The table lists the effective electron mass and formation energy of 17 crystals of space group Pm, calculated with PBE in Quantum ESPRESSO.

| crystal | electron mass (mₑ) | formation energy (eV/atom) |
|---|---|---|
| AlIn5P6 | 0.07 | −0.2890 |
| Ga3In4BN8 | 0.07 | −0.0583 |
| Ga8As3P5 | 0.14 | −0.3813 |
| BeCd2HgS4 | 0.15 | −0.5639 |
| Ga2InBN4 | 0.18 | −0.1628 |
| MgZn3O4 | 0.21 | −1.7200 |
| SiGeSn2O8 | 0.22 | −1.7563 |
| ZrSiGe3SnN8 | 0.30 | −0.2772 |
| Al8As7P | 0.32 | −0.5044 |
| GaInB2N4 | 0.36 | −0.2009 |
| Cd3Sn2PbS6 | 0.43 | −0.4785 |
| Li2H2SO | 0.53 | −1.0675 |
| BaCa7Zn4S12 | 0.53 | −1.6146 |
| TiSnPb2O6 | 0.60 | −1.7991 |
| Sr2Al3InS8 | 1.28 | −1.3615 |
| La2LuYO6 | 1.44 | −3.4382 |
| Ca4Se3SO12 | 1.55 | −1.9334 |

Crystals with a larger effective electron mass tend to have a lower formation energy. A counterexample is GaInB2N4, whose effective electron mass of 0.36 mₑ is larger than the 0.15 mₑ of BeCd2HgS4, while its formation energy, −0.2009 eV/atom, is higher than the −0.5639 eV/atom found for BeCd2HgS4. Cd3Sn2PbS6 likewise departs from the trend. With a larger effective electron mass than MgZn3O4 (0.43 mₑ against 0.21 mₑ), it has a formation energy that is higher, −0.4785 eV/atom against −1.7200 eV/atom.